Table of density of states near the Fermi level and volume per atom for crystals of space group P-6m2

CP2K 2026.2 was used to calculate density of states near the Fermi level and volume per atom at the LDA level for 7 crystals of space group P-6m2, and the table reports the values obtained. Mean atomic masses are obtained from the formulas, not from the calculations.

```json
[
  {"crystal": "Al5CuAg4", "mean atomic mass (u)": 63.0, "DOS within 0.2 eV of the Fermi level (states/eV per atom)": 0.252, "volume per atom (Å³)": 15.26},
  {"crystal": "MoBiBr", "mean atomic mass (u)": 128.3, "DOS within 0.2 eV of the Fermi level (states/eV per atom)": 1.108, "volume per atom (Å³)": 22.65},
  {"crystal": "Sc2CuSeS3", "mean atomic mass (u)": 46.9, "DOS within 0.2 eV of the Fermi level (states/eV per atom)": 0.429, "volume per atom (Å³)": 20.06},
  {"crystal": "MoAsBr", "mean atomic mass (u)": 83.6, "DOS within 0.2 eV of the Fermi level (states/eV per atom)": 0.897, "volume per atom (Å³)": 18.67},
  {"crystal": "MoPBr", "mean atomic mass (u)": 68.9, "DOS within 0.2 eV of the Fermi level (states/eV per atom)": 0.844, "volume per atom (Å³)": 17.64},
  {"crystal": "MoSbBr", "mean atomic mass (u)": 99.2, "DOS within 0.2 eV of the Fermi level (states/eV per atom)": 1.034, "volume per atom (Å³)": 21.42},
  {"crystal": "ZnSnN2", "mean atomic mass (u)": 53.0, "DOS within 0.2 eV of the Fermi level (states/eV per atom)": 0.272, "volume per atom (Å³)": 14.18}
]
```

The highest density of states near the Fermi level in the table belongs to MoBiBr (1.108 states/eV per atom), the lowest to Al5CuAg4 (0.252 states/eV per atom). Crystals with a higher mean atomic mass mostly have a higher density of states near the Fermi level as well.

Al5CuAg4 and Sc2CuSeS3 deviate from this tendency. Al5CuAg4 has the higher mean atomic mass of the two (63.0 u against 46.9 u), yet its density of states near the Fermi level is lower than that of Sc2CuSeS3 (0.252 states/eV per atom against 0.429 states/eV per atom). Series with one element varied down a group: MoPBr 0.844 states/eV per atom, MoAsBr 0.897 states/eV per atom, MoSbBr 1.034 states/eV per atom, MoBiBr 1.108 states/eV per atom. The density of states near the Fermi level increases at each step.